**Calculated density of states near the Fermi level and work function of films with (010) faces that contain nitrogen**

The table below gives calculated values of the density of states near the Fermi level and work function for 8 films with (010) faces that contain nitrogen. All calculations used PBE as implemented in CP2K. The crystal structures used here had previously been relaxed with PBEsol.

| crystal | crystal structure | film | DOS within 0.2 eV of the Fermi level (states/eV per atom) | work function (eV) |
|---|---|---|---|---|
| HfTi2CN2(010) | Imm2 | 6.5 Å | 0.4 | 3.1 |
| ZrHf2CN2(010) | Imm2 | 4.5 Å | 0.4 | 2.4 |
| Ti2CN(010) | Pmmn | 4.2 Å | 0.4 | 3.1 |
| ZrTi3N4(010) | C2/m | 4.6 Å | 0.5 | 3.1 |
| Hf4CN(010) | Cmmm | 15.1 Å | 0.6 | 3.4 |
| Ti2Al2CN(010) | Imm2 | 6.2 Å | 0.6 | 3.8 |
| HfTiN(010) | Cmmm | 11.2 Å | 0.8 | 3.5 |
| Zr4CN(010) | Cmmm | 3.8 Å | 0.9 | 3.4 |

There is a clear tendency for the work function to be larger in crystals whose density of states near the Fermi level is higher. One departure from this trend involves Zr4CN(010) and Ti2Al2CN(010): although the density of states near the Fermi level of Zr4CN(010) is higher (0.9 states/eV per atom versus 0.6 states/eV per atom), its work function, 3.4 eV, is smaller than that of Ti2Al2CN(010), 3.8 eV.